Summary of longitudinal speed of sound and elastic constant C44 for crystals that contain magnesium

The table below lists the longitudinal speed of sound and elastic constant C44 of 7 crystals that contain magnesium, calculated at the rigid-ion Morse level with LAMMPS 22 Jul 2025. Mean atomic mass is included for reference. It is set by the formula and is not a calculated quantity.

| crystal | mean atomic mass (u) | longitudinal speed of sound (km/s) | C44 (GPa) |
|---|---|---|---|
| MgZn5O6 (R3) | 37.27 | 6.07 | 42.5 |
| Mg2Zn2Ge3SnO12 (R3) | 35.40 | 7.01 | 52.9 |
| Mg4SiSnO8 (F-43m) | 26.57 | 7.43 | 73.5 |
| MgO (zinc blende) | 20.15 | 7.65 | 57.9 |
| MgCr4NiO8 (F-43m) | 29.93 | 7.79 | 93.4 |
| SrMgTi2O6 (Fm-3m) | 30.37 | 8.36 | 119.9 |
| Mg4ZnO5 (I4/m) | 24.26 | 8.52 | 108.5 |

- On the whole, crystals with a higher longitudinal speed of sound also have a higher elastic constant C44.
- Compare MgO with Mg4SiSnO8: longitudinal speed of sound 7.65 km/s against 7.43 km/s, elastic constant C44 57.9 GPa against 73.5 GPa. Here the higher longitudinal speed of sound comes with a lower elastic constant C44, contrary to the tendency.
- Of the crystals listed, SrMgTi2O6 has the highest elastic constant C44 (119.9 GPa) and MgZn5O6 the lowest (42.5 GPa).